**Crystals of space group Ima2: calculated band gap, mean nearest-neighbour distance and formation energy**

The band gap, mean nearest-neighbour distance and formation energy of 13 crystals of space group Ima2 were determined by PBE calculations in VASP and are presented below.

| crystal | band gap (eV) | mean nearest-neighbour distance (Å) | formation energy (eV/atom) |
|---|---|---|---|
| K2NaAlAsP | 1.238 | 2.83 | -0.570 |
| MgSnTeSe | 0.168 | 2.79 | -0.564 |
| SrZnPt | 0.000 | 2.76 | -0.570 |
| GaInTeSe | 0.000 | 2.73 | -0.388 |
| GaAlSb2 | 0.220 | 2.69 | -0.161 |
| GaInSbP | 0.000 | 2.56 | -0.151 |
| Ga2SbP | 0.000 | 2.47 | -0.213 |
| AlCuPt | 0.000 | 2.47 | -0.468 |
| Zn2SeS | 1.417 | 2.39 | -0.744 |
| CoNiB | 0.000 | 2.12 | -0.233 |
| YAlN2 | 1.459 | 2.01 | -1.187 |
| NbSiC2 | 0.000 | 1.96 | 0.139 |
| GaAlN2 | 2.611 | 1.92 | -0.923 |

For the crystals listed, the mean nearest-neighbour distance shows no evident dependence on the band gap. The mean nearest-neighbour distance ranges from 1.92 Å for GaAlN2 to 2.83 Å for K2NaAlAsP.

These results do not show that every crystal considered can be synthesised. Several of the structures are hypothetical.